For 10 crystals that contain selenium, the table gives volume per atom and density. Everything in it was computed with PBE+D3(BJ) in VASP. The values for mean atomic mass follow from the formula alone and weren't calculated.

```json
[
  {"crystal": "Ga3Se3N", "structure": "P-62m", "volume per atom (Å³)": 27.96, "mean atomic mass (u)": 65.7, "density (g/cm³)": 3.90},
  {"crystal": "GaAgSeS", "structure": "P-6m2", "volume per atom (Å³)": 23.62, "mean atomic mass (u)": 72.2, "density (g/cm³)": 5.07},
  {"crystal": "Mo2TeSeS2", "structure": "R3m", "volume per atom (Å³)": 19.36, "mean atomic mass (u)": 77.1, "density (g/cm³)": 6.61},
  {"crystal": "ZrHfSn2Se4S4", "structure": "C2/m", "volume per atom (Å³)": 23.61, "mean atomic mass (u)": 79.3, "density (g/cm³)": 5.58},
  {"crystal": "PtSnSeS3", "structure": "P3m1", "volume per atom (Å³)": 21.16, "mean atomic mass (u)": 81.5, "density (g/cm³)": 6.40},
  {"crystal": "Sn3Se4S2", "structure": "R3", "volume per atom (Å³)": 24.57, "mean atomic mass (u)": 81.8, "density (g/cm³)": 5.53},
  {"crystal": "NbReSe2S2", "structure": "P3m1", "volume per atom (Å³)": 18.93, "mean atomic mass (u)": 83.5, "density (g/cm³)": 7.33},
  {"crystal": "TiWSe4", "structure": "P-6m2", "volume per atom (Å³)": 20.41, "mean atomic mass (u)": 91.3, "density (g/cm³)": 7.43},
  {"crystal": "VPt2Se6", "structure": "P-3m1", "volume per atom (Å³)": 20.03, "mean atomic mass (u)": 101.7, "density (g/cm³)": 8.43},
  {"crystal": "In2TeSe", "structure": "P4/mmm", "volume per atom (Å³)": 27.38, "mean atomic mass (u)": 109.1, "density (g/cm³)": 6.61}
]
```

At the top end for volume per atom is Ga3Se3N with 27.96 Å³. At the bottom is NbReSe2S2 with 18.93 Å³. Going up in density, the volume per atom mostly goes down: a higher density tends to come with a smaller volume per atom.

In2TeSe doesn't fit that tendency. Its density is higher than that of ZrHfSn2Se4S4 (6.61 g/cm³ against 5.58 g/cm³), yet its volume per atom is larger (27.38 Å³ against 23.61 Å³). In2TeSe has the larger volume per atom but is still the denser of the two, because its atoms are heavier on average: 109.1 u against 79.3 u for ZrHfSn2Se4S4. Density is mean atomic mass over volume per atom, so that accounts for it fully.